**Maximum shift of a host atom and outward shift of the neighbours for a set of molybdenum vacancies**

For 14 molybdenum vacancies I computed the maximum shift of a host atom and outward shift of the neighbours with PET-OMAD-S in UPET, and the results are collected in the table below.

| crystal | crystal structure | defect | max. shift of a host atom (Å) | mean outward shift of neighbours (Å) |
|---|---|---|---|---|
| Nb3Mo13 | Pm-3m | Mo vacancy (site 1 of 4), cell of 31 atoms | 0.03 | 0.0 |
| WMo5 | P4/mmm | Mo vacancy (site 2 of 3), cell of 23 atoms | 0.03 | 0.0 |
| TiMo6 | C2/m | Mo vacancy (next to 8 Mo), cell of 27 atoms | 0.04 | 0.0 |
| MoB2 | P6/mmm | Mo vacancy, cell of 23 atoms | 0.05 | 0.0 |
| TaMoCN | P3m1 | Mo vacancy (site 2 of 2), cell of 31 atoms | 0.09 | 0.0 |
| ZrHfWMo3 | R3m | Mo vacancy, cell of 23 atoms | 0.10 | -0.1 |
| ZrMoSi | Fmmm | Mo vacancy, cell of 23 atoms | 0.10 | 0.0 |
| MoC | WC type | Mo vacancy, cell of 35 atoms | 0.10 | 0.1 |
| WMo2Si6 | C222 | Mo vacancy, cell of 35 atoms | 0.10 | -0.1 |
| WMoAs2P2 | Cm | Mo vacancy, cell of 35 atoms | 0.12 | 0.0 |
| Mo3Si | Pm-3n | Mo vacancy, cell of 31 atoms | 0.13 | 0.0 |
| MoN | P6_3/mmc | Mo vacancy (site 1 of 2), cell of 31 atoms | 0.18 | 0.0 |
| WMoN2 | P3m1 | Mo vacancy (site 1 of 2), cell of 31 atoms | 0.18 | 0.0 |
| W3MoN4 | P3m1 | Mo vacancy, cell of 31 atoms | 0.27 | 0.0 |

Averaged over the 4 entries that contain nitrogen, the maximum shift of a host atom is 0.18 Å, while the remaining crystals average 0.08 Å. The maximum shift of a host atom does not follow the outward shift of the neighbours in any clear way in this set.